## Calculated band gap and ionisation energy of films with (100) faces

For each of 12 films with (100) faces, the table gives the band gap and ionisation energy, computed with MS2 using the VASP code. The structures used here come from an earlier relaxation with PBEsol, a different method from the one used for the values.

| crystal | crystal structure | film | band gap (eV) | ionisation energy (eV) |
|---|---|---|---|---|
| TeSe(100) | C2 | 22.3 Å | 0.420 | 5.23 |
| GePbSeS(100) | Pmn2_1 | 8.0 Å | 1.071 | 4.78 |
| Bi2Se3(100) | Pnma | 11.7 Å | 1.135 | 5.39 |
| In2SeS(100) | Pmn2_1 | 8.1 Å | 1.180 | 5.55 |
| Si2Ge(100) | C2/m | 17.5 Å, H-capped | 1.182 | 4.87 |
| K2HgO2(100) | I4/mmm | 7.8 Å | 1.578 | 2.86 |
| Zr3S2O4(100) | – | 8 Å, S at the surface | 1.704 | 6.81 |
| Al3In2As5(100) | Imm2 | 4.1 Å | 1.986 | 5.63 |
| Zr3Se2O4(100) | – | 8 Å, Se at the surface | 2.117 | 6.68 |
| TaNO(100) | C2/m | 6.2 Å | 2.535 | 7.48 |
| KLiZnS2(100) | I-4m2 | 7.8 Å | 3.128 | 5.58 |
| HfO2(100) | P4_2/nmc | 3.6 Å | 4.166 | 6.27 |

No crystal in the table has a band gap above that of HfO2(100), which comes to 4.166 eV, and none falls below that of TeSe(100), at 0.420 eV. The band gap and the ionisation energy move together for most of these crystals, a larger band gap generally coming with a higher ionisation energy.

The comparison of KLiZnS2(100) with Zr3S2O4(100) goes against the trend. With 3.128 eV to 1.704 eV, KLiZnS2(100) has the larger band gap, but with 5.58 eV to 6.81 eV, its ionisation energy is the lower of the two. If the table is split in two, the 5 crystals that contain selenium average 1.185 eV in band gap, while the remaining ones average 2.326 eV.